## Computed outward shift of the neighbours and defect formation energy of selected niobium vacancies

This table collects calculated outward shift of the neighbours and defect formation energy for 13 niobium vacancies. All values come from r2SCAN calculations carried out in the unnamed code.

| crystal | crystal structure | defect | mean outward shift of neighbours (Å) | defect formation energy (eV) |
|---|---|---|---|---|
| Hf3Nb2C5 | R-3m | Nb vacancy, cell of 29 atoms | 0.10 | 7.28 |
| NbCu3S4 | P-43m | Nb vacancy, cell of 31 atoms | −0.12 | 6.22 |
| TiNbB2 | Amm2 | Nb vacancy, cell of 27 atoms | 0.03 | 5.19 |
| ScNbB2 | Pmn2_1 | Nb vacancy, cell of 31 atoms | 0.02 | 4.42 |
| Nb4C3 | R-3m | Nb vacancy (3-fold site), cell of 27 atoms | 0.02 | 4.00 |
| LiNbO2 | P6_3/mmc | Nb vacancy, cell of 31 atoms | 0.05 | 3.91 |
| TaNb3VN5 | P3m1 | Nb vacancy (site 1 of 3), cell of 39 atoms | 0.07 | 3.89 |
| TiNb3N4 | P-6m2 | Nb vacancy (site 2 of 2), cell of 31 atoms | 0.09 | 3.70 |
| TiNbCN | R3m | Nb vacancy, cell of 27 atoms | 0.05 | 3.19 |
| Nb6BC3 | Amm2 | Nb vacancy (site 4 of 4), cell of 29 atoms | 0.10 | 3.12 |
| HfNbCN | R3m | Nb vacancy, cell of 27 atoms | 0.08 | 3.05 |
| Nb15In | Pm-3m | Nb vacancy (site 4 of 4), cell of 31 atoms | −0.02 | 2.75 |
| Nb3S4 | P6_3/m | Nb vacancy, cell of 27 atoms | −0.02 | −0.71 |

The values give no sign of a systematic link between the defect formation energy and the outward shift of the neighbours. Splitting the table gives a mean outward shift of the neighbours of 0.07 Å for the 5 crystals that contain carbon and of 0.01 Å for all others.